Table of Young's modulus and band gap for crystals of space group Cmcm

For 7 crystals of space group Cmcm, the Young's modulus and band gap listed here were obtained from calculations with PBE, carried out in the unnamed plane-wave code.

```
crystal	Young's modulus (GPa)	band gap (eV)
Mo3B	300.00	0.00
NbPO4	195.62	0.00
SrLa2O4	63.73	2.80
LiTaO3	59.32	3.75
InSb	45.90	0.00
Li2In	45.17	0.00
Ag2S	22.73	0.87
```

Within this set of crystals, the band gap shows no evident dependence on the Young's modulus. Of the crystals in the table, Mo3B has the highest Young's modulus, at 300.00 GPa, and Ag2S the lowest, at 22.73 GPa.